Collected below are the density of states near the Fermi level and mean nearest-neighbour distance of 10 films that contain nitrogen, obtained from PBE calculations carried out with Quantum ESPRESSO.

```
crystal         crystal structure    film  DOS within 0.2 eV of the Fermi level (states/eV per atom)  mean nearest-neighbour distance (Å)
Ta2NbN3(10-10)              P-62c   4.5 Å                                                      0.886                                2.004
Ti4CN3(11-20)                R-3m   7.5 Å                                                      0.406                                2.036
HfWN2(11-20)                P-6m2   3.7 Å                                                      0.558                                2.041
WMo3N2(010)                  Imm2   4.2 Å                                                      0.845                                2.102
ZrTiN2(010)                  Pmmn   6.7 Å                                                      0.392                                2.136
Hf4N3(11-20)                  R3m   8.0 Å                                                      0.511                                2.140
ZrTiN(010)                   Cmmm  15.4 Å                                                      0.832                                2.149
Hf2TiN3(001)                 Immm   4.7 Å                                                      0.764                                2.165
Hf5CN4(110)                  I4/m  20.4 Å                                                      0.297                                2.220
Hf4CN(010)                   Cmmm  11.4 Å                                                      0.743                                2.237
```

Across these crystals, mean nearest-neighbour distance and density of states near the Fermi level appear to vary independently of one another. At the upper end of the density of states near the Fermi level values stands Ta2NbN3(10-10) with 0.886 states/eV per atom. The lower end is held by Hf5CN4(110), with 0.297 states/eV per atom. Splitting the table, one finds a mean density of states near the Fermi level of 0.482 states/eV per atom among the 3 crystals that contain carbon and of 0.684 states/eV per atom among the others.